# Table of band gaps for crystals of space group C222

The following table gives band gaps for 10 crystals of space group C222, as calculated by GPAW at the HSE06@PBE level. Input structures: relaxed with PBEsol. The column for mean atomic mass is computed from the formula alone.

<table>
<tr><th>crystal</th><th>mean atomic mass (u)</th><th>band gap (eV)</th></tr>
<tr><td>ZnBe2H6</td><td>9.9</td><td>6.35</td></tr>
<tr><td>SiC2O6</td><td>16.5</td><td>8.80</td></tr>
<tr><td>GeC2O6</td><td>21.4</td><td>6.44</td></tr>
<tr><td>SnC2O6</td><td>26.5</td><td>4.28</td></tr>
<tr><td>Zr2GeO6</td><td>39.0</td><td>6.25</td></tr>
<tr><td>MgZn2S3</td><td>41.9</td><td>3.66</td></tr>
<tr><td>Hf2CO6</td><td>51.7</td><td>6.07</td></tr>
<tr><td>Al2InAs3</td><td>65.6</td><td>1.82</td></tr>
<tr><td>In6AsP5</td><td>76.6</td><td>1.16</td></tr>
<tr><td>ZnCdHgSe3</td><td>102.5</td><td>1.00</td></tr>
</table>

The largest value of band gap belongs to SiC2O6 (8.80 eV), the smallest to ZnCdHgSe3 (1.00 eV). Crystals with a larger band gap tend to have a lower mean atomic mass. SiC2O6 departs from the tendency relative to ZnBe2H6: band gap 8.80 eV against 6.35 eV, mean atomic mass 16.5 u against 9.9 u. Its mean atomic mass is thus higher although its band gap is larger. In the series SiC2O6 8.80 eV, GeC2O6 6.44 eV, SnC2O6 4.28 eV, one element is replaced by the next heavier member of its group, and band gap falls at each step. Crystals that contain oxygen (5 entries) have a mean band gap of 6.37 eV, the others one of 2.80 eV.